# Computed minimum optical phonon frequency, density, maximum zone-centre phonon frequency without LO shift and mean nearest-neighbour distance in crystals that contain phosphorus

Here are the minimum optical phonon frequency, density, maximum zone-centre phonon frequency without LO shift and mean nearest-neighbour distance I got for 7 crystals that contain phosphorus. All values were calculated in UPET with PET-MAD-S 1.6.

| crystal | min. optical phonon at Γ (cm⁻¹) | density (g/cm³) | max. phonon at Γ, no LO shift (cm⁻¹) | mean nearest-neighbour distance (Å) |
|---|---|---|---|---|
| Zr2Pb2P3Cl3 (P-6m2) | -54 | 5.7 | 324 | 2.7344 |
| Zr2P2S (P-3m1) | 11 | 4.7 | 326 | 2.6138 |
| Ca4BiPO (I4mm) | 81 | 4.1 | 385 | 2.5956 |
| Al2SbP (R3m) | 75 | 3.5 | 409 | 2.4578 |
| AlSbP2 (R3m) | 65 | 3.3 | 503 | 2.4247 |
| ZnCu5BiAsP2 (Amm2) | -82 | 7.5 | 333 | 2.4138 |
| InSi2PO8 (I-4m2) | -383 | 4.7 | 1140 | 1.6871 |

There was a general tendency for a higher density to go with a lower minimum optical phonon frequency. Ca4BiPO and AlSbP2 did not fit this. The density of Ca4BiPO was higher (4.1 g/cm³ against 3.3 g/cm³), but its minimum optical phonon frequency was higher, 81 cm⁻¹ against 65 cm⁻¹. We read each negative value in the phonon frequencies as an imaginary frequency. Its presence meant the structure was unstable in the form we had.